**Computed minimum optical phonon frequency, Young's modulus and maximum zone-centre phonon frequency without LO shift for crystals of space group P6_3/mmc**

For 13 crystals of space group P6_3/mmc, we calculated the minimum optical phonon frequency, Young's modulus and maximum zone-centre phonon frequency without LO shift. The calculations used LDA and were carried out in SIESTA.

\begin{tabular}{lrrr}
\hline
crystal & min. optical phonon at Γ (cm⁻¹) & Young's modulus (GPa) & max. phonon at Γ, no LO shift (cm⁻¹) \\
\hline
NaTaO2 & 63 & 310.85 & 684.9 \\
Na3Sb & 48 & 35.96 & 207.4 \\
WMoN2 & 83 & 588.60 & 600.4 \\
Sn & 28 & 62.19 & 196.6 \\
HfSe2 & 20 & 47.19 & 230.5 \\
InS & 24 & 48.33 & 301.8 \\
InCuO2 & 25 & 88.12 & 736.2 \\
LiTaO2 & 59 & 305.93 & 706.6 \\
Na3As & 62 & 40.45 & 223.6 \\
NaAuSe & -40 & 39.29 & 178.7 \\
GaS & 26 & 59.12 & 372.3 \\
BP & 48 & 118.23 & 994.8 \\
ScInSe3 & 33 & 34.91 & 319.9 \\
\hline
\end{tabular}

In most cases, the crystals with the higher Young's modulus also show the higher maximum zone-centre phonon frequency without LO shift. Compare Sn with ScInSe3. The Young's modulus is 62.19 GPa for Sn and 34.91 GPa for ScInSe3. The maximum zone-centre phonon frequency without LO shift is 196.6 cm⁻¹ for Sn and 319.9 cm⁻¹ for ScInSe3. So Sn has the higher Young's modulus but the lower maximum zone-centre phonon frequency without LO shift. WMoN2 and InCuO2 likewise do not fit. The Young's modulus of WMoN2 (588.60 GPa) is higher than that of InCuO2 (88.12 GPa). The maximum zone-centre phonon frequency without LO shift of WMoN2 (600.4 cm⁻¹) is nevertheless lower than that of InCuO2 (736.2 cm⁻¹). The Young's modulus spans a range from 34.91 GPa for ScInSe3 to 588.60 GPa for WMoN2. In the table, a negative frequency stands for an imaginary one. An imaginary frequency means the structure is not stable in this form.